Here are 19 crystals that contain potassium. Their formation energy and band gap were calculated with r2SCAN in GPAW 26.7.0. The mean atomic mass is not a computed result, it follows from the formula.

| crystal | structure | formation energy (eV/atom) | mean atomic mass (u) | band gap (eV) |
|---|---|---|---|---|
| KScF4 | I-4m2 | −3.7031 | 26.67 | 6.485 |
| K3BiCl6 | Fm-3m | −1.7551 | 53.90 | 4.444 |
| KLaZrHfO6 | I-4 | −3.5027 | 54.37 | 4.403 |
| Rb2KAsCl6 | Fm-3m | −1.6615 | 49.77 | 3.718 |
| KPb2Br5 | I4/mcm | −1.4324 | 106.63 | 3.346 |
| K2NaAlH6 | Fm-3m | −0.3410 | 13.42 | 3.068 |
| KNbO3 | Amm2 | −2.8071 | 36.00 | 2.736 |
| KScSn2O6 | Amm2 | −2.1796 | 41.75 | 2.095 |
| CsK2Sb | Heusler | −0.5712 | 83.22 | 1.618 |
| K2AgP | Cmcm | −0.4524 | 54.26 | 1.446 |
| K2Zn6O7 | P4_2/mnm | −1.5976 | 38.83 | 1.387 |
| K2WBr6 | Fm-3m | −1.2764 | 82.38 | 0.000 |
| KIn6Au4 | P-6m2 | −0.3485 | 137.81 | 0.000 |
| K2PbP3 | R-3m | −0.0228 | 63.05 | 0.000 |
| KAl2Ga | F-43m | 0.3175 | 40.70 | 0.000 |
| KCu4Se3 | P4/mmm | −0.4540 | 66.27 | 0.000 |
| KN3 | I4/mcm | 1.2434 | 20.28 | 0.000 |
| KZn2 | cubic Laves | 0.1555 | 56.62 | 0.000 |
| KIn6Cu4 | P-6m2 | −0.0663 | 89.29 | 0.000 |

A larger band gap usually goes with a lower formation energy. Compare K2NaAlH6 and K2Zn6O7: the band gap of K2NaAlH6 is larger (3.068 eV against 1.387 eV), while its formation energy is higher (−0.3410 eV/atom against −1.5976 eV/atom).